**The band gap, electron affinity and ionisation energy of films that contain tin**

The table summarizes WC results from GPAW for the band gap, electron affinity and ionisation energy of 10 films that contain tin. The geometries were taken from an earlier relaxation carried out with PBEsol.

| crystal | crystal structure | film | band gap (eV) | electron affinity (eV) | ionisation energy (eV) |
|---|---|---|---|---|---|
| GeSnO4(010) | Cmmm | 9.8 Å | 0.8 | 6.25 | 7.10 |
| SnO2(001) | rutile | 8.0 Å | 0.6 | 5.90 | 6.48 |
| SnGeSiC(11-20) | P3m1 | 7.4 Å | 0.3 | 4.34 | 4.60 |
| SnS(010) | Pnma | 4.0 Å | 1.2 | 3.85 | 5.06 |
| SnPbTe2(11-20) | R-3m | 9.0 Å | 0.7 | 3.79 | 4.48 |
| Si2Sn(100) | I4_1/amd | 6.1 Å, H-capped | 0.8 | 3.67 | 4.49 |
| Si5Sn(010) | Imm2 | 11.9 Å, H-capped | 0.6 | 3.61 | 4.20 |
| SiSn(100) | Ama2 | 4.2 Å, H-capped | 1.9 | 3.00 | 4.93 |
| BaSnPbO4(001) | – | 13 Å, Pb at the surface | 2.3 | 2.85 | 5.18 |
| Ba2SnO4(001) | – | 13 Å, Ba at the surface | 2.5 | 1.26 | 3.78 |

The largest electron affinity in the table belongs to GeSnO4(010) (6.25 eV), and the smallest to Ba2SnO4(001) (1.26 eV). Looking down the table, the crystals with a larger band gap mostly show a smaller electron affinity. Not every crystal follows this pattern. Compare GeSnO4(010) and Si5Sn(010), whose band gap values are 0.8 eV and 0.6 eV, respectively. Although the band gap of GeSnO4(010) is larger, its electron affinity (6.25 eV) is larger than that of Si5Sn(010) (3.61 eV).